# Crystals that contain oxygen: formation energy, effective hole mass and effective electron mass

This screening covers 14 crystals that contain oxygen. For each crystal, the formation energy, effective hole mass and effective electron mass were computed at the PBE level using Quantum ESPRESSO.

\begin{tabular}{lrrr}
\hline
crystal & formation energy (eV/atom) & hole mass (mₑ) & electron mass (mₑ) \\
\hline
Zn3CdO4 (Cm) & -1.2801 & 0.244 & 0.082 \\
Ba2SrSn3O9 (P-3m1) & -2.1136 & 1.033 & 0.139 \\
Bi2SeO2 (I4/mmm) & -0.9543 & 0.493 & 0.160 \\
ZnSnO3 (R-3) & -1.4801 & 2.889 & 0.180 \\
AlGa5In2O12 (P1) & -1.8804 & 3.506 & 0.228 \\
ScInCdO4 (R3m) & -2.0554 & 2.277 & 0.239 \\
Ba2TiPbO6 (P4/mmm) & -2.3544 & 1.303 & 0.278 \\
K2O (P-3) & -0.9626 & 3.479 & 0.377 \\
KCa4AsO3 (P-6m2) & -1.9337 & 2.157 & 0.386 \\
Li8S3O (Pm-3m) & -1.4018 & 0.795 & 0.467 \\
ScInCu2O4 (P-3m1) & -1.7470 & 2.829 & 0.495 \\
SrCO3 (Pnma) & -2.2875 & 2.578 & 0.626 \\
BiSbO4 (I4\_1/a) & -1.2329 & 1.481 & 0.750 \\
TiSiO4 (Pnc2) & -2.7522 & 1.471 & 2.308 \\
\hline
\end{tabular}

Of all crystals listed, AlGa5In2O12 has the largest effective hole mass (3.506 mₑ). Zn3CdO4 has the smallest effective hole mass (0.244 mₑ). No clear trend links the effective hole mass to the effective electron mass here. In effective hole mass, BiSbO4 and TiSiO4 are almost the same, with 1.481 mₑ and 1.471 mₑ. In effective electron mass, they differ markedly, with 0.750 mₑ and 2.308 mₑ. The mean effective hole mass is 2.871 mₑ for the 3 crystals that contain indium. It is 1.629 mₑ for all other crystals listed.